Calculations with LDA in CP2K give the mean nearest-neighbour distance, lattice parameter b, band gap and lattice parameter c of the 7 crystals of space group P2_1/m that contain nitrogen shown in the table.

<table>
<tr><th>crystal</th><th>mean nearest-neighbour distance (Å)</th><th>b (Å)</th><th>band gap (eV)</th><th>c (Å)</th></tr>
<tr><td>Ge2SiN4</td><td>1.76</td><td>2.99</td><td>3.467</td><td>7.8285</td></tr>
<tr><td>Ge2SnN4</td><td>1.84</td><td>3.15</td><td>1.732</td><td>8.2388</td></tr>
<tr><td>SiSn2N4</td><td>1.84</td><td>3.20</td><td>1.573</td><td>8.2961</td></tr>
<tr><td>Si3P2N2</td><td>1.88</td><td>3.44</td><td>0.000</td><td>8.2797</td></tr>
<tr><td>Ge3P2N2</td><td>1.97</td><td>3.55</td><td>0.339</td><td>8.8667</td></tr>
<tr><td>Ti3P2N2</td><td>2.01</td><td>4.44</td><td>0.000</td><td>7.2716</td></tr>
<tr><td>Ti3CN2</td><td>2.09</td><td>2.97</td><td>0.000</td><td>7.2719</td></tr>
</table>

The 3 crystals that contain phosphorus have a mean band gap of 0.113 eV, the others one of 1.693 eV. Crystals with a larger mean nearest-neighbour distance generally have a smaller band gap. Although the mean nearest-neighbour distance of Ge3P2N2 is larger than that of Si3P2N2 (1.97 Å against 1.88 Å), its band gap is larger (0.339 eV against 0.000 eV).